This data set lists the mean nearest-neighbour distance, basal-plane phonon-limited resistivity at 300 K and density of 9 crystals that contain nickel. All values were calculated with r2SCAN in the unnamed plane-wave code.

| crystal | structure | mean nearest-neighbour distance (Å) | basal-plane phonon-limited resistivity at 300 K (μΩ cm) | density (g/cm³) |
|---|---|---|---|---|
| NbNi2Rh | P4/mmm | 2.613 | 9.1 | 10.1 |
| Ni2Ge | P-62m | 2.362 | 19.8 | 9.0 |
| InNi6Sn | P-6m2 | 2.528 | 23.9 | 9.7 |
| Al2Ni | P-62m | 2.485 | 16.8 | 4.8 |
| Al3NiCuPt | P4mm | 2.545 | 10.6 | 8.5 |
| Ti2Al2NiCu2Pt | P-4m2 | 2.583 | 59.8 | 8.1 |
| NiSn | NiAs type | 2.563 | 5.1 | 8.7 |
| NiRu2 | P-62m | 2.574 | 29.0 | 11.5 |
| CaNi2Ge2 | I4/mmm | 2.503 | 19.4 | 6.1 |

Of the crystals listed, NiSn has the lowest basal-plane phonon-limited resistivity at 300 K (5.1 μΩ cm) and Ti2Al2NiCu2Pt the highest (59.8 μΩ cm). The density of a crystal here gives little indication of its basal-plane phonon-limited resistivity at 300 K.